## Computed band gaps for crystals of space group R-3

The band gaps given here for 12 crystals of space group R-3 are results of r2SCANh calculations run in the unnamed code. The structures were not relaxed with the method used here but with PBE. The mean atomic mass is not a result of the calculations but follows from the formula.

```
crystal    mean atomic mass (u)  band gap (eV)
MgSiO3                     20.1          7.583
Li2TaSbO6                  41.3          4.314
Li2TaAsO6                  36.6          3.964
ZnSnO3                     46.4          2.808
Li2TaPO6                   32.2          4.868
La2ScFeO6                  47.5          2.942
MgTiO3                     24.0          4.915
MgSnO3                     38.2          4.030
Li2TaNbO6                  38.4          4.022
La2AlFeO6                  45.7          3.150
MgGeO3                     29.0          5.266
Li2TaVO6                   34.2          2.379
```

A higher mean atomic mass mostly goes with a smaller band gap in this table. Li2TaSbO6 and Li2TaVO6 are one exception to this tendency: Li2TaSbO6 has the higher mean atomic mass (41.3 u against 34.2 u), yet its band gap is larger (4.314 eV against 2.379 eV).